We consider 15 oxygen vacancies. Their defect formation energy, outward shift of the neighbours and maximum shift of a host atom were calculated at the SevenNet-l3i5 level with SevenNet 0.13.0 and are listed in the table.

```
crystal     crystal structure                                                                                         defect  defect formation energy (eV)  mean outward shift of neighbours (Å)  max. shift of a host atom (Å)
MgZnO2                   P3m1  O vacancy (next to 1 Mg and 3 Zn), +1.5% biaxial strain in the (0001) plane, cell of 35 atoms                           4.6                                 -0.16                            0.2
ZrHf2TiO8                Cmmm                                            O vacancy (next to 2 Hf and 1 Ti), cell of 23 atoms                           6.3                                  0.13                            0.2
Mg4ZrTiO8                C2/m                                            O vacancy (next to 3 Mg and 1 Ti), cell of 27 atoms                           6.1                                  0.22                            0.5
Lu4NbAlO10                 Cc                                                     O vacancy (site 5 of 10), cell of 31 atoms                           6.0                                  0.20                            1.1
ScAl2GaO6                  R3                                                      O vacancy (site 1 of 2), cell of 39 atoms                           6.7                                 -0.05                            0.6
Ta3NbO10                 Amm2                                                      O vacancy (site 5 of 6), cell of 27 atoms                           6.2                                  0.38                            0.5
La5YO9                     Cm                                                      O vacancy (site 4 of 9), cell of 44 atoms                           6.0                                  0.15                            0.3
MgZnCd2O4                P3m1                                                     O vacancy (next to 4 Cd), cell of 31 atoms                           2.2                                 -0.28                            0.3
ZrSn3O8                  Immm                                                      O vacancy (site 3 of 3), cell of 23 atoms                           4.3                                  0.02                            0.4
CaPd3O4                 Pm-3n                                                                    O vacancy, cell of 31 atoms                           2.2                                 -0.22                            0.2
AlGa2InO6                  Cm                                            O vacancy (next to 1 Ga and 2 In), cell of 29 atoms                           1.8                                 -0.20                            0.3
GeSn3O8                  Immm                                                      O vacancy (site 1 of 3), cell of 23 atoms                           4.0                                  0.00                            0.7
BaSrTa2O6              P4/mmm                                                      O vacancy (site 3 of 3), cell of 29 atoms                           6.1                                 -0.07                            0.1
SnO                         –                                                             O vacancy, sheet, cell of 35 atoms                           3.9                                 -0.05                            0.4
MgCdSn2O6                  Cm                                                      O vacancy (site 2 of 6), cell of 29 atoms                           3.7                                 -0.26                            0.8
```

Crystals with a higher defect formation energy tend to have a larger outward shift of the neighbours as well, although the trend is not strict. Compared with the O vacancy in Lu4NbAlO10, the O vacancy in ScAl2GaO6 has a higher defect formation energy (6.7 eV versus 6.0 eV) but an outward shift of the neighbours that is smaller (-0.05 Å versus 0.20 Å), contrary to the general tendency. Of all entries, the O vacancy in Ta3NbO10 shows the largest outward shift of the neighbours and the O vacancy in MgZnCd2O4 the smallest, at 0.38 Å and -0.28 Å respectively. Each defect is neutral, and its energy is defined for atoms exchanged with the pure elements.